The table below collects the volume per atom and density of 12 crystals that contain oxygen, all of which were calculated at the PET-OMat-S level with UPET.

| crystal | structure | volume per atom (Å³) | density (g/cm³) |
|---|---|---|---|
| ZrSnPb2O6 | P4mm | 14.588 | 8.199 |
| Sr2ZrNbO6 | P4/mmm | 14.132 | 5.351 |
| LiIO3 | P6_3 | 13.870 | 4.354 |
| BaHfSn2O7 | Imma | 13.813 | 7.270 |
| BiSbO4 | C2/c | 13.810 | 7.911 |
| CaHfMoO6 | P312 | 13.679 | 5.537 |
| FeRuSb2O6 | C2/m | 13.284 | 6.205 |
| ZnCd3O4 | Pm-3m | 12.957 | 7.475 |
| Na2TaNbO6 | P4/mmm | 12.736 | 5.422 |
| HgGeO3 | R32 | 12.254 | 8.705 |
| Al2Ga2SnO8 | C2/m | 11.568 | 4.860 |
| HfVO4 | R-3m | 10.095 | 8.045 |

The highest density in the set belongs to HgGeO3 (8.705 g/cm³), and the lowest to LiIO3 (4.354 g/cm³). No consistent connection between the volume per atom and the density emerges from these data. Throughout, density is obtained as the mean atomic mass over the volume per atom, where a mass in u divided by a volume in Å³ is converted to g/cm³ by the factor 1.6605. A similar volume per atom does not guarantee a similar density: BiSbO4 and CaHfMoO6, with 13.810 Å³ and 13.679 Å³, have densities of 7.911 g/cm³ and 5.537 g/cm³.